### A table of distance to the site's neighbours and change in volume per atom for point defects in crystals that contain zirconium

Here we look at 12 point defects in crystals that contain zirconium. For each one, EAM calculations in LAMMPS 22 Jul 2025 gave the distance to the site's neighbours and change in volume per atom shown in the table.

| crystal | crystal structure | defect | mean distance to neighbours (Å) | change in volume (%) |
|---|---|---|---|---|
| Zr3Ag | P4/mmm | Pd-doped, −1% biaxial strain in the (001) plane, cell of 32 atoms | 3.11 | -0.1 |
| ZrAl | WC type | W-doped, cell of 36 atoms | 3.05 | -1.1 |
| ZrTi2 | P-6m2 | Ta-doped, cell of 36 atoms | 2.96 | -0.9 |
| ZrFe2 | cubic Laves | 25% Ta | 2.87 | -1.2 |
| ZrCu4Ag | F-43m | W-doped, cell of 24 atoms | 2.87 | -0.8 |
| ZrNi5 | F-43m | 20% Ag | 2.86 | 9.2 |
| ZrCu5 | F-43m | Ti-doped, cell of 24 atoms | 2.83 | 0.2 |
| Zr2Ni | I4/mcm | 12.5% Pt | 2.79 | 2.5 |
| ZrMo2 | cubic Laves | 6.25% W | 2.69 | 0.2 |
| ZrNi3 | P6_3/mmc | Cu-doped, cell of 24 atoms | 2.63 | 0.4 |
| ZrCo2 | cubic Laves | 6.25% Mo | 2.51 | 2.4 |
| ZrNi2 | cubic Laves | Pt-doped, cell of 24 atoms | 2.48 | 2.2 |

Among these crystals, ZrFe2 with 25% Ta has the smallest change in volume per atom (-1.2 %) and ZrNi5 with 20% Ag the largest (9.2 %). There is a clear tendency in the table. Crystals whose change in volume per atom is larger usually have a distance to the site's neighbours that is smaller.

Not every pair follows this. For ZrNi5 with 20% Ag and Cu-doped ZrNi3 the change in volume per atom is 9.2 % and 0.4 %, and the distance to the site's neighbours is 2.86 Å and 2.63 Å, so ZrNi5 with 20% Ag has the larger change in volume per atom but the larger distance to the site's neighbours. Pd-doped Zr3Ag and ZrFe2 with 25% Ta also break the trend. Of the two, Pd-doped Zr3Ag has the larger change in volume per atom, -0.1 % compared with -1.2 %, yet its distance to the site's neighbours, 3.11 Å, is larger than that of ZrFe2 with 25% Ta, 2.87 Å. Mean change in volume per atom: 3.6 % for the 4 crystals that contain nickel, -0.2 % for all others.